## Crystals of space group P-1: maximum atomic spin moment, lattice parameter b and band gap

Using the unnamed code with PBE, we computed the maximum atomic spin moment, lattice parameter b and band gap of 8 crystals of space group P-1. The table gives the values. With PBE, calculated band gaps usually come out smaller than measured values. It was not shown by these calculations that all the crystals can be made. Some of them are only on paper.

| crystal | max. spin moment of an atom (μB) | b (Å) | band gap (eV) |
|---|---|---|---|
| LaMnCrIr2As12 | 1.88 | 7.4304 | 0.000 |
| Gd4LuSc3O12 | 6.79 | 5.8140 | 3.016 |
| HfTiTaNbO8 | 0.53 | 5.7277 | 0.000 |
| Y4TiNi3O12 | 1.37 | 5.6201 | 0.000 |
| La2MnSiO6 | 4.04 | 5.4802 | 1.512 |
| La2NiSiO6 | 1.57 | 5.4123 | 1.236 |
| NiCuRh2F12 | 1.72 | 5.3988 | 0.000 |
| MnCuRh2F12 | 2.64 | 5.3775 | 0.000 |

The lattice parameter b did not follow the band gap in any clear way here. The lattice parameter b was largest for LaMnCrIr2As12 (7.4304 Å) and smallest for MnCuRh2F12 (5.3775 Å).